Electron affinity and minimum direct gap of selected films with (001) faces

The table below lists electron affinity and minimum direct gap for 13 films with (001) faces, calculated with PBE0@PBE in GPAW 26.7.0. Structures were not relaxed at this level but taken from a PBEsol relaxation.

```
crystal       crystal structure                     film  electron affinity (eV)  minimum direct gap (eV)
SrF2(001)                  Pnma                   14.8 Å                    0.62                     8.77
KCl(001)              rock salt                   18.7 Å                    0.60                     7.06
ZrO2(001)                     –    8 Å, O at the surface                    2.21                     6.55
LiAlO2(001)            P4_12_12                   11.0 Å                    1.73                     6.32
Mg2ZnO3(001)             I4/mmm                    6.3 Å                    1.77                     5.38
SnF2(001)              P4_12_12                    6.1 Å                    2.00                     4.97
AlN(001)              rock salt                    4.0 Å                    1.33                     4.88
GeO2(001)              P4_12_12                    5.4 Å                    5.09                     4.82
AgCl(001)             rock salt                    5.4 Å                    3.62                     4.58
TaNO(001)                P2_1/c                   10.2 Å                    4.27                     3.80
ZnP2(001)                     –   14 Å, P at the surface                    2.98                     3.23
Zn3AsP5(001)                  –  14 Å, As at the surface                    2.83                     3.14
Zn3SbP5(001)                  –  14 Å, Sb at the surface                    2.58                     3.14
```

For the 3 entries that contain phosphorus, the average minimum direct gap comes to 3.17 eV, and for the remainder to 5.71 eV. There is an inverse tendency between electron affinity and minimum direct gap. Where the electron affinity is larger, the minimum direct gap is mostly smaller.

GeO2(001) goes against this: its electron affinity is larger than that of Zn3SbP5(001) (5.09 eV against 2.58 eV), yet its minimum direct gap is larger (4.82 eV against 3.14 eV). A further exception is ZrO2(001) against AlN(001). ZrO2(001) has 2.21 eV for electron affinity and AlN(001) has 1.33 eV, so ZrO2(001) has the larger electron affinity, while the minimum direct gap of ZrO2(001) (6.55 eV) is larger than that of AlN(001) (4.88 eV).